Maximum shift of a host atom, defect formation energy and maximum gap near the Fermi level across point defects in crystals that contain antimony

For 10 point defects in crystals that contain antimony, the maximum shift of a host atom, defect formation energy and maximum gap near the Fermi level were calculated with r2SCAN+D3(BJ). The calculations were run in VASP, and the results are collected in the table below.

| crystal | crystal structure | defect | max. shift of a host atom (Å) | defect formation energy (eV) | max. gap near the Fermi level (eV) |
|---|---|---|---|---|---|
| Sb4Se3S3 | P2_1/m | Sb vacancy (next to 3 S and 3 Se), cell of 39 atoms | 0.563 | 2.8 | 0.87 |
| Bi2Sb2Te3S3 | R3m | Bi vacancy (next to 6 S), cell of 29 atoms | 0.981 | 2.6 | 0.25 |
| Bi3SbTe4Se2 | R3m | Se vacancy (site 2 of 2), cell of 29 atoms | 0.156 | 1.9 | 0.31 |
| Sb4Te3Se3 | P-1 | Se vacancy (3-fold site), cell of 29 atoms | 0.509 | 1.6 | 0.25 |
| SbOF | Pnma | H interstitial, cell of 25 atoms | 1.308 | 1.6 | 2.14 |
| SbSeI | Pnma | Se vacancy, cell of 23 atoms | 0.545 | 1.5 | 1.59 |
| BiSbTeSe2 | R3m | Sb-on-Te antisite, cell of 35 atoms | 0.147 | 1.2 | 0.84 |
| Sb8Se5S7 | Pm | H interstitial, cell of 41 atoms | 0.230 | 0.9 | 1.15 |
| ScSb3Te4Se2 | Pm | Sb-on-Te antisite (site 1 of 4), cell of 30 atoms | 0.163 | 0.8 | 0.74 |
| Bi2Sb2Te5Se | R3m | Bi-on-Sb antisite (next to 6 Te), cell of 30 atoms | 0.078 | −0.3 | 0.44 |

The maximum shift of a host atom ranges from 0.078 Å for the Bi-on-Sb antisite in Bi2Sb2Te5Se to 1.308 Å for the H interstitial in SbOF. The maximum shift of a host atom and the defect formation energy tend to increase together. The Se vacancy in SbSeI and the Se vacancy in Bi3SbTe4Se2 run against this tendency. The Se vacancy in SbSeI has the larger maximum shift of a host atom (0.545 Å against 0.156 Å), yet its defect formation energy is lower (1.5 eV against 1.9 eV).